### Results: lattice parameter a and density of crystals of space group Im-3m that contain germanium

For 6 crystals of space group Im-3m that contain germanium, we calculated the lattice parameter a and density with PET-OMAD-S in UPET, and the results are collected below. The mean atomic mass is not a calculated result. It follows directly from the chemical formula.

```
crystal	mean atomic mass (u)	a (Å)	density (g/cm³)
Zr4Pt7Ge6	127.4	8.250	12.8
Hf4Co7Ge6	91.9	7.745	11.2
AlRu4Ge3	81.1	5.968	10.1
Zr4Co7Ge6	71.4	7.780	8.6
Al3Ru4Ge	69.7	5.945	8.8
Sc4Co7Ge6	60.5	7.736	7.4
```

Of all the entries, Zr4Pt7Ge6 comes out with the highest density (12.8 g/cm³) and Sc4Co7Ge6 with the lowest density (7.4 g/cm³). There is a general tendency here: where the mean atomic mass is higher, the density is usually higher as well. This does not hold for Zr4Co7Ge6 and Al3Ru4Ge. The mean atomic mass of Zr4Co7Ge6 is higher (71.4 u against 69.7 u), but its density of 8.6 g/cm³ is lower than the 8.8 g/cm³ of Al3Ru4Ge. Density is mean atomic mass over volume per atom, so the larger volume per atom of Zr4Co7Ge6 (13.853 Å³, compared with 13.132 Å³ for Al3Ru4Ge) outweighs its heavier atoms and makes it the less dense crystal.